We calculated the density and formation energy of 9 crystals that contain silver with r2SCAN+rVV10, using the unnamed plane-wave code. The table collects the results. Unlike the other columns, the mean atomic mass is taken from the formula alone.

```
crystal              mean atomic mass (u)  density (g/cm³)  formation energy (eV/atom)
Cu3AgO2 (R-3m)                       55.1             6.59                       −0.43
Ca3Ag3SbAs2 (P-62m)                  79.5             5.98                       −0.88
NiCu7Ag2Ir2 (Pmm2)                   92.0            12.04                        0.18
In3Ni2Ag (Cmmm)                      95.0             8.55                       −0.13
AlCu2AgTe4 (I-42m)                   96.5             5.89                       −0.19
GaAg6Sn (P-6m2)                     104.5             9.87                        0.02
InAg (R-3m)                         111.3             9.13                        0.01
In8Ag6BiSb (Cm)                     118.5             8.47                        0.03
CuAgAuSn (Pmmm)                     121.8            11.86                        0.04
```

The formation energy ranges from −0.88 eV/atom for Ca3Ag3SbAs2 up to 0.18 eV/atom for NiCu7Ag2Ir2. Crystals with a higher formation energy mostly have a higher density too. Compare In8Ag6BiSb and InAg. The formation energy of In8Ag6BiSb is higher, 0.03 eV/atom against 0.01 eV/atom, but its density is lower: 8.47 g/cm³ against 9.13 g/cm³.